# Table of density, formation energy and volume per atom for crystals that contain gold

This table covers 15 crystals that contain gold. For each one it gives the density, formation energy and volume per atom. We calculated these with PBE, using GPAW 26.7.0.

| crystal | structure | density (g/cm³) | formation energy (eV/atom) | volume per atom (Å³) |
|---|---|---|---|---|
| AgAuHg2 | Heusler | 14.4 | 0.058 | 20.289 |
| CuAuPtSn | F-43m | 14.1 | -0.123 | 16.965 |
| Au3Pd3Sn2 | Pm | 13.2 | -0.279 | 18.051 |
| Cu3Au | Cu3Au type | 11.8 | -0.039 | 13.669 |
| NiCuAuSn | Pmn2_1 | 11.7 | -0.060 | 15.594 |
| AuPdSn2 | P-3m1 | 10.2 | -0.358 | 21.997 |
| Au4SeS | Amm2 | 9.8 | 0.067 | 25.603 |
| CuAuSnSb | P3m1 | 9.5 | -0.086 | 21.840 |
| Au2PbSbP | Amm2 | 9.4 | 0.006 | 26.665 |
| InAuSn2 | Heusler | 9.2 | 0.050 | 24.740 |
| AuSbTe2 | R3m | 8.6 | -0.056 | 27.796 |
| Au3AsSe4 | I-42m | 7.6 | 0.046 | 26.641 |
| Au2BrCl | P3m1 | 7.6 | 0.065 | 28.003 |
| AuSn8Sb | C222 | 7.5 | 0.026 | 28.146 |
| K2InAuI6 | P4/mmm | 4.5 | -0.855 | 42.223 |

Crystals with a larger volume per atom mostly have a lower density. This is a trend, not a strict rule. Compare AgAuHg2 with Cu3Au. The volume per atom is larger for AgAuHg2 (20.289 Å³) than for Cu3Au (13.669 Å³). But the density of AgAuHg2 (14.4 g/cm³) is higher than that of Cu3Au (11.8 g/cm³). For AgAuHg2 the mean atomic mass is 176.50 u. For Cu3Au it is only 96.90 u. This difference makes AgAuHg2 denser, even though its volume per atom is larger. Au3Pd3Sn2 and NiCuAuSn do not follow the trend either. The density of Au3Pd3Sn2 (13.2 g/cm³) is higher than the density of NiCuAuSn (11.7 g/cm³). This is even though the volume per atom of Au3Pd3Sn2 (18.051 Å³) is larger than that of NiCuAuSn (15.594 Å³). Density is mass per volume. Au3Pd3Sn2 has more volume per atom than NiCuAuSn, but its mean atomic mass is higher (143.45 u against 109.48 u). This is why Au3Pd3Sn2 is the denser one. Of all the crystals, K2InAuI6 has the largest volume per atom (42.223 Å³). Cu3Au has the smallest volume per atom (13.669 Å³).